# The elastic constant C11 and volume per atom of crystals of space group Pn-3m

This section collects the elastic constant C11 and volume per atom of 9 crystals of space group Pn-3m. Every value was obtained from MACE-MPA-0 calculations carried out in MACE 0.3.16.

```
crystal   C11 (GPa)  volume per atom (Å³)
Ni2Si3Ge      199.4                14.118
Pd2Si3Ge      146.9                17.083
Ru2Si3Ge      128.4                15.771
K3LiO2         69.9                20.247
Hg3P2          66.0                25.617
Ag2O           65.1                18.821
Rb3LiO2        64.9                23.971
In2O           40.2                22.221
Na2O           21.0                21.119
```

Among all entries, the largest volume per atom is found for Hg3P2 and the smallest volume per atom for Ni2Si3Ge, with values of 25.617 Å³ and 14.118 Å³ respectively. On the whole, the volume per atom runs against the elastic constant C11, with crystals of higher elastic constant C11 mostly showing a smaller volume per atom. A counterexample is provided by Hg3P2, whose elastic constant C11 of 66.0 GPa is higher than the 21.0 GPa of Na2O, while its volume per atom of 25.617 Å³ is larger than that of Na2O, which is 21.119 Å³. The 3 crystals that contain germanium have a mean volume per atom of 15.657 Å³, while the mean for the remaining crystals is 21.999 Å³.